Crystals that contain titanium: calculated densities of states near the Fermi level

The entries of the following table give the densities of states near the Fermi level of 9 crystals that contain titanium, as computed with BLYP in SIESTA. The geometries were taken from an earlier relaxation with PBEsol. Unlike the other columns, the mean atomic mass does not come from the calculations. It is fixed by the formula of each crystal.

| crystal | mean atomic mass (u) | DOS within 0.2 eV of the Fermi level (states/eV per atom) |
|---|---|---|
| Ti2CoCu (P4/mmm) | 54.55 | 1.29 |
| TiTaCo6 (P-6m2) | 72.80 | 1.11 |
| TiFeSb (half-Heusler) | 75.16 | 0.94 |
| TiCo6Mo (P-6m2) | 62.18 | 0.92 |
| TiCo6W (P-6m2) | 73.16 | 0.92 |
| TiSi (Cmmm) | 37.98 | 0.53 |
| Zr2Ti3N5 (R-3m) | 39.61 | 0.40 |
| TiSi2 (Fddd) | 34.68 | 0.37 |
| TiPdSi2 (P2_1/m) | 52.61 | 0.33 |

Among all entries, the highest density of states near the Fermi level is found for Ti2CoCu and the lowest density of states near the Fermi level for TiPdSi2, with values of 1.29 states/eV per atom and 0.33 states/eV per atom respectively. In these crystals, a higher mean atomic mass generally goes along with a higher density of states near the Fermi level. The trend does not hold for every pair. For TiCo6W the mean atomic mass is 73.16 u, higher than the 54.55 u of Ti2CoCu, but the density of states near the Fermi level of TiCo6W is 0.92 states/eV per atom, which is lower than the 1.29 states/eV per atom found for Ti2CoCu. Another such case concerns TiPdSi2 and TiSi. Of the two, TiPdSi2 has the higher mean atomic mass, 52.61 u as opposed to 37.98 u. Even so, its density of states near the Fermi level is lower, with 0.33 states/eV per atom for TiPdSi2 and 0.53 states/eV per atom for TiSi. For the 4 crystals that contain cobalt, the density of states near the Fermi level averages 1.06 states/eV per atom. The remaining entries average 0.51 states/eV per atom.